Results for point defects in crystals that contain sulfur: gap between filled and empty levels and maximum atomic spin moment

This table covers 7 point defects in crystals that contain sulfur. For each of them it gives the gap between filled and empty levels and maximum atomic spin moment. The values come from DD-r2SCANH calculations run in the unnamed code. Each crystal structure was first relaxed with r2SCAN. The present values were calculated afterwards.

| crystal | crystal structure | defect | gap between filled and empty levels (eV) | max. spin moment of an atom (μB) |
|---|---|---|---|---|
| InS | Pnnm | Mn-doped, cell of 32 atoms | 0.90 | 4.25 |
| MgCd5S6 | P3m1 | Cd vacancy (site 3 of 5), cell of 47 atoms | 0.44 | 0.42 |
| Mg2ZnCd2S5 | Imm2 | As-doped, cell of 30 atoms | 1.61 | 0.40 |
| GeS2 | Fdd2 | Br-doped, cell of 36 atoms | 2.37 | 0.23 |
| BiAs2S4 | P1 | Ge-doped, cell of 28 atoms | 0.90 | 0.18 |
| SiS2 | I-42d | Bi-doped, cell of 48 atoms | 1.41 | 0.15 |
| Cu2ZnSnS4 | I-4 | Bi-doped, cell of 40 atoms | 0.02 | 0.11 |

No crystal in the table exceeds the maximum atomic spin moment of Mn-doped InS, which is 4.25 μB. None falls below that of Bi-doped Cu2ZnSnS4, which is 0.11 μB. The maximum atomic spin moments and the gaps between filled and empty levels of these crystals appear unrelated.